Calculated outward shift of the neighbours and maximum shift of a host atom of silicon vacancies

For 12 silicon vacancies, the outward shift of the neighbours and maximum shift of a host atom were calculated with MACE-MPA-0 using MACE, and the results are gathered in the following table.

\begin{tabular}{lrrrr}
\hline
crystal & crystal structure & defect & mean outward shift of neighbours (Å) & max. shift of a host atom (Å) \\
\hline
SiGe2Sn & P3m1 & Si vacancy (next to 3 Ge and 1 Sn), cell of 31 atoms & -0.474 & 1.97 \\
Si & R-3 & Si vacancy (site 2 of 2), cell of 31 atoms & -0.446 & 1.46 \\
Si4Ge5Sn & Imm2 & Si vacancy (site 2 of 2), cell of 29 atoms & -0.294 & 0.66 \\
Si7Sn & P-43m & Si vacancy (next to 4 Si), cell of 31 atoms & -0.317 & 0.47 \\
SiGe3 & C2/m & Si vacancy (next to 4 Ge), cell of 31 atoms & -0.289 & 0.47 \\
Si5SnC6 & P3m1 & Si vacancy (site 1 of 5), cell of 35 atoms & 0.306 & 0.33 \\
NiSi3P4 & I-42m & Si vacancy (site 1 of 2), cell of 31 atoms & -0.178 & 0.18 \\
Si3N4 & Fd-3m & Si vacancy (6-fold site), cell of 27 atoms & 0.154 & 0.17 \\
MoSi2 & P6\_222 & Si vacancy, cell of 26 atoms & -0.033 & 0.14 \\
TaW2Si6 & C2/m & Si vacancy (next to 5 Si and 5 W), cell of 26 atoms & -0.030 & 0.12 \\
CoNiSi2 & Pmn2\_1 & Si vacancy (site 2 of 2), −1.5\% biaxial strain in the (100) plane, cell of 31 atoms & -0.012 & 0.09 \\
CoSi2 & fluorite & Si vacancy, cell of 23 atoms & 0.049 & 0.05 \\
\hline
\end{tabular}

On the whole, crystals with a larger outward shift of the neighbours tend to have a smaller maximum shift of a host atom, although the tendency is not without exceptions. An exception can be seen in the Si vacancy in Si5SnC6 compared with the Si vacancy in TaW2Si6, since the Si vacancy in Si5SnC6 has a larger outward shift of the neighbours (0.306 Å as opposed to -0.030 Å) but a larger maximum shift of a host atom (0.33 Å as opposed to 0.12 Å). For the 3 crystals that contain germanium, the outward shift of the neighbours averages -0.352 Å, whereas for the remaining crystals it averages -0.056 Å. Within this set, the Si vacancy in Si5SnC6 has the largest outward shift of the neighbours, at 0.306 Å, whereas the Si vacancy in SiGe2Sn has the smallest outward shift of the neighbours, at -0.474 Å.